Listed below are 6 crystals that contain selenium with their effective hole mass and band gap, as computed with WC in PySCF 2.15.1. These calculations used structures relaxed in advance with PBEsol. Unlike the other columns, the mean atomic mass is obtained directly from the formula and not from the calculations.

| crystal | structure | hole mass (mₑ) | mean atomic mass (u) | band gap (eV) |
|---|---|---|---|---|
| Ge2Sn2TeSeS2 | P1 | 0.7 | 82 | 0.311 |
| Zn2SeS | P3m1 | 0.3 | 60 | 1.274 |
| Cd2SeS | P3m1 | 0.2 | 84 | 0.538 |
| Zn2TeSe | P3m1 | 0.2 | 84 | 0.398 |
| Cd2SeS | P-4m2 | 0.2 | 84 | 0.633 |
| Cd4TeSeS2 | P-4m2 | 0.1 | 90 | 0.378 |

The effective hole mass ranges from 0.1 mₑ for Cd4TeSeS2 to 0.7 mₑ for Ge2Sn2TeSeS2. The mean atomic mass tends to fall as the effective hole mass rises across the table. Although Ge2Sn2TeSeS2 has a larger effective hole mass than Zn2SeS (0.7 mₑ and 0.3 mₑ), its mean atomic mass of 82 u is higher than the 60 u of Zn2SeS. The band gaps given here were calculated with WC, which tends to yield values smaller than those measured.